Net spin moment per atom, work function and density of states near the Fermi level in films with (001) faces that contain nickel

Here we look at 7 films with (001) faces that contain nickel. The table shows their net spin moment per atom, work function and density of states near the Fermi level. We calculated these values with PBEsol, using SIESTA 5.4.2. All structures had been relaxed in advance. That relaxation used PBE, a different method.

| crystal | crystal structure | film | net moment per atom (μB) | work function (eV) | DOS within 0.2 eV of the Fermi level (states/eV per atom) |
|---|---|---|---|---|---|
| Ni3Pd2(001) | C2/m | 16.4 Å | 0.6 | 4.635 | 1.67 |
| Ni(001) | fcc | 7.0 Å | 0.7 | 4.819 | 1.87 |
| AlCo2Ni2Pt(001) | – | 13 Å, Al at the surface | 0.8 | 4.633 | 1.16 |
| Co2Ni2AuPt(001) | – | 13 Å, Au at the surface | 0.9 | 4.937 | 1.31 |
| Co2Ni2PdPt(001) | – | 13 Å, Pd at the surface | 1.0 | 4.721 | 1.31 |
| CoNiPt(001) | – | 13 Å, Pt at the surface | 1.0 | 4.968 | 1.27 |
| Mn3Ni2O5(001) | – | 11 Å, Ni at the surface | 1.6 | 4.349 | 0.78 |

There is a tendency in the table. Crystals with a higher density of states near the Fermi level generally show a smaller net spin moment per atom. It holds for most crystals, but not necessarily for all. Here is one exception. The density of states near the Fermi level of Co2Ni2PdPt(001) is 1.31 states/eV per atom, and that of AlCo2Ni2Pt(001) is 1.16 states/eV per atom. So Co2Ni2PdPt(001) has the higher density of states near the Fermi level. But the net spin moment per atom of Co2Ni2PdPt(001) is larger: 1.0 μB, compared with 0.8 μB for AlCo2Ni2Pt(001). Let us start with the density of states near the Fermi level. Ni(001) has the highest density of states near the Fermi level in the table, at 1.87 states/eV per atom. Mn3Ni2O5(001) has the lowest, at 0.78 states/eV per atom.